# Results for crystals with the rock-salt structure: effective hole mass and minimum direct gap

Each of the 19 crystals with the rock-salt structure in the table was calculated with WC in FLEUR, and the rows give the resulting effective hole mass and minimum direct gap. The geometries come from a prior relaxation with PBEsol, a method other than the one used for the properties.

```
crystal  hole mass (mₑ)  minimum direct gap (eV)
LiCl                1.1                     6.35
KCl                 1.6                     5.22
NaCl                1.3                     5.05
MgO                 0.8                     4.63
NaH                 1.4                     4.57
NaBr                1.0                     4.08
MgS                 0.5                     3.73
NaI                 0.7                     3.62
SrO                 0.8                     3.28
AgCl                0.6                     3.04
CaS                 0.5                     3.02
CaSe                0.4                     2.85
LiH                 0.4                     2.81
SrSe                0.4                     2.63
MgSe                0.3                     2.52
SrTe                0.3                     2.34
BaS                 0.6                     2.14
BaTe                0.4                     1.82
PbTe                0.1                     0.64
```

Of all crystals in the table, LiCl has the largest minimum direct gap, at 6.35 eV, and PbTe the smallest, at 0.64 eV. In most pairs of crystals, the one with the larger minimum direct gap also has the larger effective hole mass.

The minimum direct gap of CaSe is larger than that of BaS, 2.85 eV compared with 2.14 eV, and still its effective hole mass is smaller: 0.4 mₑ for CaSe, 0.6 mₑ for BaS. Replacing one element by the next in its group, as in MgSe 2.52 eV, CaSe 2.85 eV, SrSe 2.63 eV, changes the minimum direct gap without a consistent direction.